**Computed maximum zone-centre phonon frequency without LO shift and Debye temperature of crystals that contain niobium**

The table below lists the maximum zone-centre phonon frequency without LO shift and Debye temperature of 19 crystals that contain niobium, calculated with PET-MAD-S 1.6 in UPET. These results don't settle whether the crystals can be made. Some of them exist only on paper.

```
crystal,structure,"max. phonon at Γ, no LO shift (cm⁻¹)",elastic Debye temperature (K)
NaNbSeS,P-6m2,390.9,375.79
Zr2NbCN2,Imm2,589.7,635.02
NbSi3C4,R3m,853.8,815.78
ZrHf3Nb2N6,P3m1,536.1,474.91
Nb2SeS,P-6m2,315.6,439.98
K6NbPSe8,R3,414.2,130.33
NbWO4,Cmmm,712.8,532.03
NbWMoSi6,Fmm2,410.9,636.57
NbPtRh2,P4/mmm,209.2,413.14
SrNbO3,cubic perovskite,639.0,542.14
Nb5CN4,R-3m,621.1,501.55
NbCu,Cmcm,261.4,303.22
Ti3NbSi2Ge2,Pm,420.7,466.44
NbMo5,P4/mmm,230.1,396.43
NbSiC2,R3m,762.3,643.79
TaNbP4,Cm,398.8,479.48
HfTa2NbC4,Cm,649.5,523.13
Nb2Mo3N5,P-6m2,715.8,602.85
Ti2NbMoN4,P2/m,598.7,671.94
```

Of all the crystals here, NbSi3C4 has the highest maximum zone-centre phonon frequency without LO shift (853.8 cm⁻¹), while NbPtRh2 has the lowest (209.2 cm⁻¹). On the whole, the Debye temperature tends to be higher where the maximum zone-centre phonon frequency without LO shift is higher.

Nb5CN4 and NbWMoSi6 go against this. The maximum zone-centre phonon frequency without LO shift of Nb5CN4 is higher (621.1 cm⁻¹ against 410.9 cm⁻¹), but its Debye temperature is lower than that of NbWMoSi6 (501.55 K against 636.57 K). On average, the maximum zone-centre phonon frequency without LO shift is 695.3 cm⁻¹ for the 5 crystals that contain carbon and 446.7 cm⁻¹ for the remaining ones. K6NbPSe8 and NbWMoSi6 have nearly the same maximum zone-centre phonon frequency without LO shift (414.2 cm⁻¹ and 410.9 cm⁻¹), but clearly different Debye temperatures: 130.33 K against 636.57 K.